Ionisation energy and surface energy in films that contain nitrogen

This table covers 9 films that contain nitrogen. Its columns give the ionisation energy and surface energy. The numbers come from PBE calculations run in VASP 6.6.1.

| crystal | crystal structure | film | ionisation energy (eV) | surface energy (J/m²) |
|---|---|---|---|---|
| TaNO(010) | P2_1/c | 5.1 Å | 3.312 | 2.890 |
| ScTiCN(11-20) | R3m | 6.2 Å | 3.466 | 2.505 |
| AlB2N3(100) | I-4m2 | 4.1 Å | 5.249 | 2.344 |
| InAlN2(100) | Pna2_1 | 14.4 Å | 5.234 | 1.589 |
| YSc4N5(010) | Immm | 4.6 Å | 3.192 | 1.048 |
| LiZnN(110) | half-Heusler | 10.4 Å | 3.739 | 1.003 |
| AlN(0001) | P6_3/mmc | 10.4 Å | 5.340 | 0.777 |
| In4AsP2N(11-20) | R3m | 4.1 Å | 5.344 | 0.324 |
| NaNO2(010) | Imm2 | 13.7 Å | 6.277 | 0.311 |

Let us start with the surface energy. TaNO(010) has the highest surface energy in the table, at 2.890 J/m². NaNO2(010) has the lowest, at 0.311 J/m². There is a tendency in the table. Crystals with a higher surface energy generally show a lower ionisation energy. It holds for most crystals, but not necessarily for all.

Not every crystal follows this trend. Compare ScTiCN(11-20) with YSc4N5(010). ScTiCN(11-20) has the higher surface energy of the two, 2.505 J/m² against 1.048 J/m². Yet its ionisation energy is higher, 3.466 eV against 3.192 eV. Likewise, AlB2N3(100) and LiZnN(110) do not fit the tendency. The surface energy of AlB2N3(100), 2.344 J/m², is higher than the 1.003 J/m² of LiZnN(110). Even so, AlB2N3(100) has the higher ionisation energy. Its value is 5.249 eV, while LiZnN(110) has 3.739 eV.